Debye temperature, Poisson's ratio and volume per atom of crystals that contain aluminium

Table below has 7 crystals that contain aluminium. Columns: Debye temperature, Poisson's ratio and volume per atom. All values calculated with GFN1-xTB in tblite.

```
crystal        structure  elastic Debye temperature (K)  Poisson's ratio  volume per atom (Å³)
Al3BAsP3            Pmm2                         453.70           0.3081                19.001
Al2GaBAs4          P-42m                         341.33           0.3049                19.817
Al5GaAsP5           Pmm2                         427.31           0.2814                21.566
Al3Ga3SbAs3P2         Cm                         306.22           0.3046                23.053
Al2Ga3InAs6         C222                         255.27           0.2983                23.292
Al2Ga5InSb2P6       Fmm2                         318.95           0.2987                23.696
AlIn2AsP2           P3m1                         254.48           0.3451                24.788
```

Trend: larger volume per atom, lower Debye temperature. It holds for most rows, not all. Not all pairs follow. For Al5GaAsP5, volume per atom is 21.566 Å³ and Debye temperature is 427.31 K. For Al2GaBAs4, volume per atom is 19.817 Å³ and Debye temperature is 341.33 K. So the larger volume per atom comes with the higher Debye temperature here. Debye temperature runs from 254.48 K for AlIn2AsP2 up to 453.70 K for Al3BAsP3.